For 6 crystals of space group Pmc2_1 that contain arsenic, the table gives the lattice parameter a and lattice parameter b as PET-MAD-S 1.6 calculations in UPET yield them.

| crystal | a (Å) | b (Å) |
|---|---|---|
| GaInAs2 | 4.14 | 7.205 |
| AlGaAsP | 3.93 | 6.799 |
| GaInAsN | 3.81 | 6.580 |
| Mo2AsP | 3.31 | 6.408 |
| Ru2AsP | 3.30 | 6.277 |
| Co2AsP | 3.34 | 5.698 |

Of all entries, GaInAs2 shows the largest lattice parameter a (4.14 Å), while Ru2AsP shows the smallest (3.30 Å). A larger lattice parameter b usually goes with a larger lattice parameter a, although the trend is not strict. Compare Mo2AsP with Co2AsP: the lattice parameter b of Mo2AsP, 6.408 Å, exceeds that of Co2AsP, 5.698 Å, yet the lattice parameter a of Mo2AsP, 3.31 Å, is smaller than the 3.34 Å of Co2AsP. Averaged over the 3 crystals that contain gallium, the lattice parameter a comes to 3.96 Å, compared with 3.32 Å for the rest.